## Films with (100) faces: surface energy, work function and mean nearest-neighbour distance

The values of surface energy, work function and mean nearest-neighbour distance in the table come from PBEsol calculations in GPAW 26.7.0 on 11 films with (100) faces.

```
crystal        crystal structure    film  surface energy (J/m²)  work function (eV)  mean nearest-neighbour distance (Å)
CuSbS2(100)               Pmn2_1   3.9 Å                  0.203               4.429                                2.345
GeSn(100)                   C2/m  10.8 Å                  0.642               4.471                                2.707
SrAl4(100)                I4/mmm   6.6 Å                  0.946               3.892                                2.803
V2SeS(100)                  Pmmn   8.0 Å                  1.228               4.316                                2.289
AlCuAg2(100)               I-4m2   7.7 Å                  1.377               4.414                                2.671
Mn2Au5(100)                 C2/m  13.5 Å                  1.484               4.751                                2.748
CeCu2Si2(100)             I4/mmm   4.0 Å                  1.793               3.912                                2.467
NiGe(100)                   Pnma   7.9 Å                  2.025               4.696                                2.349
HfTiSi2(100)              Pmn2_1   7.4 Å                  2.127               3.835                                2.483
NbNi3(100)                  Pmmn   6.3 Å                  2.446               4.808                                2.481
VPt3(100)                 I4/mmm   7.7 Å                  2.605               5.200                                2.610
```

Of all entries, SrAl4(100) has the largest mean nearest-neighbour distance, at 2.803 Å, and V2SeS(100) has the smallest, at 2.289 Å. Across the table, the mean nearest-neighbour distance gives no clear guide to the surface energy. CuSbS2(100) and NiGe(100) have nearly the same mean nearest-neighbour distance (2.345 Å and 2.349 Å) but clearly different values of the surface energy (0.203 J/m² and 2.025 J/m²).